# Computed density and volume per atom in crystals that contain selenium

For 10 crystals that contain selenium I calculated the density and volume per atom with PBE, using the unnamed code, and the following table sets out the results. The column with the mean atomic mass needs no calculation, since the formula already fixes it.

```
crystal            density (g/cm³)  mean atomic mass (u)  volume per atom (Å³)
ZnBe3Se (P3m1)                 4.1                 34.28                  13.9
Zn4SeS3 (P-4m2)                4.3                 54.58                  21.0
Zn3SeS2 (P6_3mc)               4.4                 56.54                  21.3
Si3Se2 (Pmmm)                  3.6                 48.44                  22.0
HfTeSe5 (P-6m2)                6.5                100.14                  25.8
ScInTeSe (P4/mmm)              5.8                 91.59                  26.4
ZnBe2Se3 (P4/mmm)              3.3                 53.39                  26.6
Te3Se (P6_3/mmc)               6.7                115.44                  28.8
HfIn2Se5 (P3m1)                5.5                100.37                  30.3
Pb3Te2Se (P-3m1)               7.9                159.30                  33.5
```

As a rough rule, the larger the volume per atom, the higher the mean atomic mass, with some exceptions. Not every pair fits. For Si3Se2 and Zn4SeS3 the volume per atom is 22.0 Å³ and 21.0 Å³, the mean atomic mass 48.44 u and 54.58 u, so Si3Se2 has the lower mean atomic mass in spite of its larger volume per atom. At one end of the range in volume per atom stands Pb3Te2Se with 33.5 Å³, at the other ZnBe3Se with 13.9 Å³. The 4 crystals that contain zinc have a mean volume per atom of 20.7 Å³, the others one of 27.8 Å³.